Formation energy and net spin moment per atom in a set of crystals of space group P3m1

This section reports calculated values of the formation energy and net spin moment per atom for 12 crystals of space group P3m1. All calculations were carried out in VASP 6.6.1 at the PBE level.

```
crystal      formation energy (eV/atom)  net moment per atom (μB)
MnCo6Ni5                           0.01                       1.1
MgCd2CoO4                         -1.28                       0.4
TiRu6Si3Ge3                       -0.24                       0.1
CaCu5O6                           -0.76                       0.2
Al7Co4Ni3                         -0.14                       0.3
Al7Co4Rh3                         -0.20                       0.3
Co6Ni5Rh                           0.03                       1.2
Co7Ir3                             0.05                       1.3
GdYO3                             -3.49                       1.4
Al7Co4Ag3                         -0.07                       0.2
NiSi9BC9                           0.02                       0.0
Al2Fe6Si3Sn                       -0.26                       0.7
```

- Among the entries, GdYO3 has the largest net spin moment per atom, at 1.4 μB, and NiSi9BC9 has the smallest net spin moment per atom, at 0.0 μB.
- For the crystals considered here, the formation energy and the net spin moment per atom vary largely independently of each other.
- Averaged over the 3 crystals that contain silicon, the net spin moment per atom is 0.3 μB. The average for the other crystals is 0.7 μB.